**Crystals that contain silicon and their calculated effective hole mass and band gap**

The table below lists the effective hole mass and band gap of 9 crystals that contain silicon, which we calculate with LDA in SIESTA. For the structures, we rely on a prior relaxation with PBE+D3(BJ).

| crystal | structure | hole mass (mₑ) | band gap (eV) |
|---|---|---|---|
| ZnAl2SiO6 | P-3m1 | 1.37 | 0.611 |
| SiPbN2 | P3m1 | 0.43 | 0.782 |
| SiSe2 | Ibam | 1.16 | 1.498 |
| SiSeS | Pban | 1.17 | 1.815 |
| SiSeS | Pbam | 1.21 | 1.891 |
| SiGe2Pb3Cl18 | R32 | 2.98 | 1.979 |
| Si2GePb3Cl18 | R32 | 3.00 | 2.062 |
| SiS2 | Ibam | 1.44 | 2.356 |
| ZrHfSi2O8 | Pmm2 | 2.80 | 2.683 |

Crystals with a larger band gap tend to have a larger effective hole mass as well, though the relation is not strict. SiSe2 and ZnAl2SiO6 go against this tendency: SiSe2 has the larger band gap (1.498 eV against 0.611 eV), yet its effective hole mass is smaller (1.16 mₑ against 1.37 mₑ).

The same happens for SiS2 and SiGe2Pb3Cl18. Here SiS2 has the larger band gap of the two, 2.356 eV against 1.979 eV for SiGe2Pb3Cl18, and yet its effective hole mass is smaller, at 1.44 mₑ compared with 2.98 mₑ. The band gap is largest for ZrHfSi2O8, at 2.683 eV, and smallest for ZnAl2SiO6, at 0.611 eV.